Computed density of states near the Fermi level and mean nearest-neighbour distance of films with (100) faces

The following density of states near the Fermi level and mean nearest-neighbour distance of 18 films with (100) faces were calculated with GPAW at the PBEsol level.

| crystal | crystal structure | film | DOS within 0.2 eV of the Fermi level (states/eV per atom) | mean nearest-neighbour distance (Å) |
|---|---|---|---|---|
| CuAuBi(100) | P4/nmm | 10.5 Å | 0.37 | 2.690 |
| TiPtSi2(100) | Pmn2_1 | 8.0 Å | 0.49 | 2.499 |
| LaMnSi(100) | P4/nmm | 10.0 Å | 0.81 | 2.495 |
| WP(100) | Pnma | 8.5 Å | 0.54 | 2.435 |
| CaGa(100) | Cmcm | 5.9 Å | 0.42 | 2.840 |
| ScTaB2(100) | Pmn2_1 | 7.8 Å | 0.43 | 2.063 |
| TiNbSi4(100) | Amm2 | 3.5 Å | 0.99 | 2.466 |
| Hf4CuAg(100) | C2/m | 17.0 Å | 1.16 | 2.837 |
| PtGe(100) | Pnma | 5.7 Å | 0.58 | 2.470 |
| CsCoCuS2(100) | I-4m2 | 3.8 Å | 0.60 | 2.388 |
| InAg(100) | C2/m | 11.9 Å | 0.34 | 2.903 |
| YPt(100) | Pnma | 10.4 Å | 0.66 | 2.830 |
| TiNbSi2(100) | – | 7 Å, Nb at the surface | 0.66 | 2.615 |
| SrPd2As2(100) | I4/mmm | 4.4 Å | 0.42 | 2.554 |
| CaCoAgAs2(100) | I-4m2 | 4.1 Å | 0.61 | 2.427 |
| NbW2Mo2(100) | – | 13 Å, Nb at the surface | 0.72 | 2.661 |
| Be3Ni(100) | I4/mmm | 6.3 Å | 0.43 | 2.166 |
| TiNiSiGe(100) | Pmn2_1 | 5.8 Å | 0.78 | 2.424 |

The table gives no sign of a systematic relation between density of states near the Fermi level and mean nearest-neighbour distance. The mean density of states near the Fermi level is 0.79 states/eV per atom for the 3 crystals that contain niobium and 0.58 states/eV per atom for all others. The densities of states near the Fermi level span 0.34 states/eV per atom (InAg(100)) to 1.16 states/eV per atom (Hf4CuAg(100)).